### Crystals that contain bismuth compared by formation energies

For 9 crystals that contain bismuth, the table gives formation energies. The values come from LDA calculations that I run in VASP. I include the mean atomic mass for comparison, but it comes straight from the formula, not from the calculations.

\begin{tabular}{lrr}
\hline
crystal & mean atomic mass (u) & formation energy (eV/atom) \\
\hline
La2TiBiO6 (P4/mmm) & 63 & -2.68 \\
InBiO4 (Cmcm) & 65 & -1.24 \\
Bi2SeO2 (I4/mmm) & 106 & -1.22 \\
BiPTe2Se (R3m) & 115 & -0.06 \\
MgZrBi2 (R-3m) & 133 & -0.20 \\
BiSb6 (C2/m) & 134 & 0.03 \\
Bi2SbTe3 (P-3m1) & 154 & -0.05 \\
Ga3In2AuBi6 (P3m1) & 157 & 0.12 \\
InBi (zinc blende) & 162 & 0.04 \\
\hline
\end{tabular}

On the whole, the mean atomic mass rises with the formation energy: where the formation energy is higher, the mean atomic mass tends to be higher too. Compare BiPTe2Se with MgZrBi2. The formation energy is -0.06 eV/atom for BiPTe2Se and -0.20 eV/atom for MgZrBi2. The mean atomic mass is 115 u and 133 u. So BiPTe2Se has the higher formation energy and yet the lower mean atomic mass. The mean formation energy is -1.71 eV/atom among the crystals that contain oxygen (there are 3) and -0.02 eV/atom among the others.